Band gaps of crystals of space group Pm from calculation

Calculations with PBE0 in the unnamed plane-wave code provided the band gaps of the 7 crystals of space group Pm listed here. All calculations start from structures relaxed with PBE. Unlike the other columns, the mean atomic mass requires no calculation beyond the formula.

```
crystal  mean atomic mass (u)  band gap (eV)
Si5GeN8                  23.2           6.18
ZrSi2N4                  29.1           3.99
HfTi3O8                  37.5           5.17
HfSn3O8                  55.2           4.49
GeSn5N8                  55.6           2.01
Hf5GeN8                  76.9           3.05
CdHg5S6                 109.0           1.21
```

The largest band gap belongs to Si5GeN8 (6.18 eV). The smallest belongs to CdHg5S6 (1.21 eV). In general, the mean atomic mass is lower where the band gap is larger. HfTi3O8 does not follow this tendency: its band gap is larger than that of ZrSi2N4 (5.17 eV compared with 3.99 eV), yet its mean atomic mass is higher (37.5 u compared with 29.1 u).